Point defects in crystals that contain carbon: computed density of states near the Fermi level, maximum shift of a host atom and outward shift of the neighbours

The table below lists density of states near the Fermi level, maximum shift of a host atom and outward shift of the neighbours for 9 point defects in crystals that contain carbon, all calculated with PBEsol in VASP 6.6.1.

| crystal | crystal structure | defect | DOS within 0.4 eV of the Fermi level (states/eV per atom) | max. shift of a host atom (Å) | mean outward shift of neighbours (Å) |
|---|---|---|---|---|---|
| HfNbCN | R3m | Nb-on-Hf antisite, cell of 28 atoms | 0.3 | 0.03 | -0.01 |
| TiTaNb2C2 | P3m1 | Nb-on-Ta antisite, cell of 24 atoms | 0.6 | 0.01 | 0.01 |
| Zr2Nb3CN4 | Cm | Nb-on-Zr antisite (next to 6 N), cell of 30 atoms | 0.3 | 0.11 | 0.01 |
| Ta2NbC3 | P-6m2 | Ta vacancy (site 1 of 3), cell of 35 atoms | 0.3 | 0.10 | 0.06 |
| HfTa2NbC4 | P2/m | C vacancy (next to 1 Hf, 2 Nb and 3 Ta), cell of 31 atoms | 0.3 | 0.12 | 0.09 |
| Nb3CN2 | P-6m2 | Nb vacancy (next to 3 C and 3 N), cell of 23 atoms | 0.3 | 0.14 | 0.11 |
| TiNbAlC | P-6m2 | Al-on-C antisite, +0.5% biaxial strain in the (0001) plane, cell of 32 atoms | 0.4 | 0.27 | 0.20 |
| TaSiC2 | P3m1 | Si vacancy (site 2 of 3), cell of 35 atoms | 0.4 | 0.32 | 0.26 |
| MgPbSeC | R3m | Se-on-C antisite, cell of 28 atoms | 0.2 | 0.40 | 0.33 |

Sorting by maximum shift of a host atom mostly sorts by outward shift of the neighbours as well: crystals with a larger maximum shift of a host atom generally show a larger outward shift of the neighbours. Compare the Nb-on-Hf antisite in HfNbCN with the Nb-on-Ta antisite in TiTaNb2C2: the Nb-on-Hf antisite in HfNbCN has the larger maximum shift of a host atom, 0.03 Å against 0.01 Å, and still its outward shift of the neighbours is smaller, -0.01 Å against 0.01 Å. For maximum shift of a host atom, the range runs from 0.01 Å for the Nb-on-Ta antisite in TiTaNb2C2 up to 0.40 Å for the Se-on-C antisite in MgPbSeC.